Maximum atomic spin moment and gap between filled and empty levels of point defects in crystals that contain iodine

This table gathers calculated maximum atomic spin moment and gap between filled and empty levels for 7 point defects in crystals that contain iodine. The calculations were done in GPAW with HSE06@PBE. Before these calculations, the structures were relaxed with a different method, PBE.

<table>
<tr><th>crystal</th><th>crystal structure</th><th>defect</th><th>max. spin moment of an atom (μB)</th><th>gap between filled and empty levels (eV)</th></tr>
<tr><td>BaI2</td><td>Pnma</td><td>12.5% Se</td><td>0.31</td><td>1.7</td></tr>
<tr><td>Ba2I2O</td><td>Ibam</td><td>12.5% Se</td><td>0.29</td><td>1.6</td></tr>
<tr><td>LiIO3</td><td>P6_3</td><td>I vacancy, cell of 29 atoms</td><td>0.27</td><td>3.1</td></tr>
<tr><td>Li2HgI4</td><td>P-42m</td><td>Hg vacancy, cell of 27 atoms</td><td>0.24</td><td>1.5</td></tr>
<tr><td>BaLi4Se2I2</td><td>P4/mmm</td><td>Bi-doped, cell of 36 atoms</td><td>0.24</td><td>1.1</td></tr>
<tr><td>InTeI</td><td>–</td><td>12.5% Sb, sheet</td><td>0.18</td><td>0.9</td></tr>
<tr><td>SrI2</td><td>Pnma</td><td>I vacancy (3-fold site), cell of 23 atoms</td><td>0.03</td><td>0.7</td></tr>
</table>

- BaI2 with 12.5% Se has the largest maximum atomic spin moment here, 0.31 μB, while the I vacancy in SrI2 has the smallest maximum atomic spin moment, 0.03 μB.
- As a rule of thumb for this table, the maximum atomic spin moment is larger in crystals whose gap between filled and empty levels is larger.
- Not every pair fits. The I vacancy in LiIO3 has a gap between filled and empty levels of 3.1 eV and BaI2 with 12.5% Se one of 1.7 eV, so the gap between filled and empty levels of the I vacancy in LiIO3 is larger, but the maximum atomic spin moment of the I vacancy in LiIO3 is smaller: 0.27 μB, compared with 0.31 μB for BaI2 with 12.5% Se.
- If we split the table, the 3 crystals that contain barium come to a mean maximum atomic spin moment of 0.28 μB, compared with 0.18 μB for the others.